### Computed volume per atom and formation energy of crystals of space group Cmmm that contain selenium

For 13 crystals of space group Cmmm that contain selenium we compute the volume per atom and formation energy with MACE-MPA-0 in MACE 0.3.16. The table gives the values. The formula fixes the mean atomic mass, so this column is not a calculated result.

```
crystal       mean atomic mass (u)  volume per atom (Å³)  formation energy (eV/atom)
Mg7ZnSe8                        54                20.651                     -1.1393
Zr3HfSe8                        90                23.280                     -1.0470
BiSbSeO2                        88                18.244                     -1.0421
SrLi2TaNbSe7                    77                23.239                     -0.9149
TiNbSe4                         76                23.643                     -0.8141
HfTi3Se8                        79                21.161                     -0.7843
HfNb3Se8                        91                24.505                     -0.7524
TaNb3Se8                        91                23.746                     -0.6310
Ta2Se5                         108                28.154                     -0.4258
NbBiSe4                        103                28.669                     -0.3641
NbWSe4                          99                22.716                     -0.3634
TaSbSe4                        103                27.384                     -0.3350
TaAsSe4                         95                25.136                     -0.2865
```

Crystals with a higher formation energy mostly have a higher mean atomic mass as well. A comparison of TaAsSe4 and Ta2Se5 runs against this tendency. TaAsSe4 has the higher formation energy of the two (-0.2865 eV/atom against -0.4258 eV/atom), while its mean atomic mass (95 u) is lower than that of Ta2Se5 (108 u). A further exception appears for TiNbSe4 and Zr3HfSe8. Although TiNbSe4 has the higher formation energy, with -0.8141 eV/atom against -1.0470 eV/atom for Zr3HfSe8, the calculation gives TiNbSe4 a mean atomic mass of 76 u, which is lower than the 90 u of Zr3HfSe8. TaAsSe4 has the highest formation energy in the table (-0.2865 eV/atom), and Mg7ZnSe8 has the lowest formation energy (-1.1393 eV/atom).